Below are 7 point defects in crystals that contain platinum. Their substitution energy, distance to the site's neighbours and change in volume per atom come from r2SCAN calculations run in the unnamed plane-wave code.

```
crystal     crystal structure                      defect  substitution energy (eV)  mean distance to neighbours (Å)  change in volume (%)
CoPtSi4                  R-3m  Al-doped, cell of 24 atoms                       3.4                            2.545                   4.5
PtS                    P4_2/m  Sb-doped, cell of 32 atoms                       1.4                            2.649                   3.3
Ti2NiPtSi2             Pmn2_1  Pd-doped, cell of 24 atoms                       0.7                            2.704                  -0.1
Pt2Si3               P6_3/mmc  Ni-doped, cell of 40 atoms                       0.5                            2.405                  -1.2
Al4CuPt3                   R3  Au-doped, cell of 32 atoms                      -0.1                            2.655                   1.1
AuPt                  WC type  Hg-doped, cell of 36 atoms                      -0.1                            2.863                   0.3
ThPt2             cubic Laves  La-doped, cell of 24 atoms                      -0.2                            3.274                   0.0
```

No crystal here has a distance to the site's neighbours above that of La-doped ThPt2, which is 3.274 Å, and none has one below that of Ni-doped Pt2Si3, which is 2.405 Å. Crystals with a larger distance to the site's neighbours mostly have a lower substitution energy, though not in every case. Sb-doped PtS and Ni-doped Pt2Si3 go the other way. Although the distance to the site's neighbours of Sb-doped PtS is larger (2.649 Å versus 2.405 Å), its substitution energy of 1.4 eV is higher than the 0.5 eV found for Ni-doped Pt2Si3. The distance to the site's neighbours is almost equal for Sb-doped PtS (2.649 Å) and Au-doped Al4CuPt3 (2.655 Å), but the substitution energy is 1.4 eV for the first and -0.1 eV for the second. Split by whether they contain silicon, the crystals give mean distances to the site's neighbours of 2.551 Å (the 3 that do) and 2.860 Å (the rest). For these energies, the defects are taken as neutral and the atoms are exchanged with the pure elements.